Values of distance to the site's neighbours and maximum atomic spin moment obtained for titanium-doped crystals

Using the unnamed code with PBEsol, the distance to the site's neighbours and maximum atomic spin moment were computed for 9 titanium-doped crystals. The table below summarises the results.

```
crystal	crystal structure	defect	mean distance to neighbours (Å)	max. spin moment of an atom (μB)
SrBi2O6	P-31m	Ti-doped, cell of 27 atoms	1.969	0.14
Ta3NbN4O4	Cm	Ti-doped, cell of 48 atoms	2.019	0.09
InAs	zinc blende	Ti-doped, cell of 32 atoms	2.500	0.69
Ga2Te3	I4_1md	Ti-doped, cell of 30 atoms	2.720	0.76
Bi4Sb2Te9	–	Ti-doped, sheet, cell of 30 atoms	2.826	0.70
KInTe2	I4/mcm	Ti-doped, cell of 32 atoms	2.679	0.69
ZrVF6	Fm-3m	Ti-doped, cell of 32 atoms	2.023	2.07
LaGaO3	Imma	Ti-doped, cell of 30 atoms	2.080	0.67
Al4Bi2O9	Pbam	Ti-doped, cell of 30 atoms	1.967	0.57
```

No crystal in the table exceeded Ti-doped Bi4Sb2Te9 in distance to the site's neighbours (2.826 Å), and none fell below Ti-doped Al4Bi2O9 (1.967 Å). The table showed a tendency for the maximum atomic spin moment to be larger in crystals where the distance to the site's neighbours was larger.

One exception was Ti-doped KInTe2, whose distance to the site's neighbours of 2.679 Å was larger than the 2.023 Å of Ti-doped ZrVF6, while its maximum atomic spin moment, 0.69 μB, was smaller than that of Ti-doped ZrVF6, 2.07 μB. A further exception was Ti-doped Ta3NbN4O4: its distance to the site's neighbours of 2.019 Å was larger than that of Ti-doped Al4Bi2O9 (1.967 Å), yet its maximum atomic spin moment (0.09 μB) was smaller than the 0.57 μB found for Ti-doped Al4Bi2O9.